**Calculated surface energy, ionisation energy, electron affinity and band gap of films that contain cadmium**

The table lists the surface energy, ionisation energy, electron affinity and band gap of 7 films that contain cadmium. All values were calculated with PBEsol in Quantum ESPRESSO 7.5.

```
crystal          crystal structure    film  surface energy (J/m²)  ionisation energy (eV)  electron affinity (eV)  band gap (eV)
CdHgTeSe(11-20)               P3m1   8.9 Å                   0.17                   5.421                   4.444            1.0
Cd2HgSe2S(100)                Imm2   4.3 Å                   0.26                   5.621                   4.123            1.5
Cd5TeSe2S2(100)              I-4m2   4.3 Å                   0.29                   5.382                   3.800            1.6
CdSe(11-20)               wurtzite   8.6 Å                   0.30                   5.816                   4.269            1.5
CdHgSeS(11-20)                 R3m   6.4 Å                   0.31                   5.557                   4.473            1.1
CaCdF4(100)                   C2/m  12.5 Å                   0.40                   8.053                   3.722            4.3
CdAg2SiTe4(100)              I-42m  12.5 Å                   0.45                   5.420                   4.608            0.8
```

The largest band gap in the table belongs to CaCdF4(100) (4.3 eV). The smallest band gap belongs to CdAg2SiTe4(100) (0.8 eV). Electron affinity and band gap mostly run in opposite directions. A larger electron affinity usually comes with a smaller band gap. Compare CdHgSeS(11-20) with CdHgTeSe(11-20). The electron affinity of CdHgSeS(11-20) is larger, at 4.473 eV against 4.444 eV. But its band gap is larger, at 1.1 eV against 1.0 eV.